Calculated values of the distance to the site's neighbours and change in volume per atom follow for 8 point defects in crystals that contain antimony. The method is PET-OMAD-S, and the program is UPET.

| crystal | crystal structure | defect | mean distance to neighbours (Å) | change in volume (%) |
|---|---|---|---|---|
| Cu2BiSbS4 | Pmn2_1 | Mg-doped, cell of 32 atoms | 2.5026 | −0.625 |
| Sb | C2/m | 3.12% Sn, −1% biaxial strain in the (10-10) plane | 2.9422 | −0.170 |
| Al2Ga3Sb5 | I-4m2 | 4% Bi | 2.7152 | 0.373 |
| AlGa2Sb2P | P3m1 | Zn-doped, cell of 24 atoms | 2.5669 | −0.784 |
| Ga4SnSb2Te | I-42m | Al-doped, cell of 32 atoms | 2.6658 | 0.126 |
| NiSbS | P2_13 | Ge-doped, cell of 24 atoms | 2.4513 | −1.706 |
| GaInSb2 | Cm | 16.7% Te | 2.8290 | 1.482 |
| Ga5Sb3As2 | R3m | Te-doped, cell of 30 atoms | 2.7062 | 0.400 |

A larger distance to the site's neighbours generally goes with a larger change in volume per atom. Sb with 3.12% Sn and Te-doped Ga5Sb3As2 run against this tendency. Sb with 3.12% Sn has the larger distance to the site's neighbours, 2.9422 Å against 2.7062 Å, but its change in volume per atom, −0.170 %, is smaller than the 0.400 % of Te-doped Ga5Sb3As2. Averaged over the 5 crystals that contain gallium, the change in volume per atom is 0.319 %. Averaged over the others, it is −0.834 %. Highest value of change in volume per atom: GaInSb2 with 16.7% Te, 1.482 %. Lowest value: Ge-doped NiSbS, −1.706 %.